The table below lists the elastic constant C12, Poisson's ratio, elastic constant C11 and volume per atom of 15 crystals that contain boron, all calculated with PET-OMAD-S+D3(BJ) in UPET 0.3.1.

| crystal | C12 (GPa) | Poisson's ratio | C11 (GPa) | volume per atom (Å³) |
|---|---|---|---|---|
| BN (zinc blende) | 199 | 0.148 | 718 | 5.8 |
| GaB5N6 (P-62m) | 276 | 0.278 | 739 | 9.4 |
| YInB2N4 (R3m) | 81 | 0.233 | 312 | 10.6 |
| BP (zinc blende) | 95 | 0.176 | 308 | 11.3 |
| AlBAsN (R3m) | 87 | 0.257 | 305 | 12.1 |
| AlB3P4 (P-4m2) | 43 | 0.241 | 258 | 13.1 |
| B5SbAs2P2 (I-4m2) | 45 | 0.200 | 299 | 13.2 |
| BAs (zinc blende) | 85 | 0.187 | 252 | 13.3 |
| AlBAsN (P-6m2) | 166 | 0.306 | 394 | 14.7 |
| GaBAsN (P-6m2) | 152 | 0.311 | 376 | 15.3 |
| AlB5P6 (P-6m2) | 146 | 0.255 | 328 | 16.4 |
| Al4B3As6N (R3m) | 55 | 0.307 | 146 | 16.5 |
| Al2BSbAs2 (I-4m2) | 52 | 0.293 | 111 | 20.8 |
| Al2BSb2As (I-4m2) | 33 | 0.287 | 119 | 22.4 |
| GaAg2BTe4 (I-4) | 54 | 0.363 | 83 | 25.8 |

Looking at the Poisson's ratio, the two ends of the range are GaAg2BTe4 at 0.363 and BN at 0.148. Broadly speaking, the Poisson's ratio and the volume per atom rise together, though there are some exceptions. GaB5N6 and BAs are a case where the tendency fails, since GaB5N6 has the higher Poisson's ratio (0.278 compared with 0.187) but a volume per atom that is smaller (9.4 Å³ compared with 13.3 Å³). The series BN 0.148, BP 0.176, BAs 0.187 replaces one element by the next one down the same group, and the Poisson's ratio increases every time.